**Calculated formation energy, density and volume per atom of crystals that contain aluminium**

SevenNet-0+D3(BJ) calculations in SevenNet give the formation energy, density and volume per atom of the 7 crystals that contain aluminium listed here. The mean atomic mass is not a calculated result but follows from the formula.

\begin{tabular}{lrrrrr}
\hline
crystal & structure & formation energy (eV/atom) & density (g/cm³) & mean atomic mass (u) & volume per atom (Å³) \\
\hline
TaAlO4 & Pbcn & -3.01 & 7.4 & 45 & 10.129 \\
La3YAl4O12 & Im-3m & -3.43 & 6.3 & 40 & 10.644 \\
AlInO3 & R3 & -2.31 & 5.9 & 38 & 10.618 \\
AlInO3 & Cm & -2.25 & 5.6 & 38 & 11.249 \\
AlGaIn2P4 & R3m & -0.31 & 4.1 & 56 & 22.697 \\
Rb4AlGa3O8 & P-4m2 & -2.02 & 4.1 & 44 & 17.937 \\
Al4C3 & R-3m & -0.15 & 3.0 & 21 & 11.383 \\
\hline
\end{tabular}

Crystals with a higher density mostly have a lower formation energy. TaAlO4 and La3YAl4O12 run against this: TaAlO4 has the higher density (7.4 g/cm³ against 6.3 g/cm³), yet its formation energy is higher (-3.01 eV/atom against -3.43 eV/atom). Al4C3 has the highest formation energy, -0.15 eV/atom, and La3YAl4O12 the lowest, -3.43 eV/atom.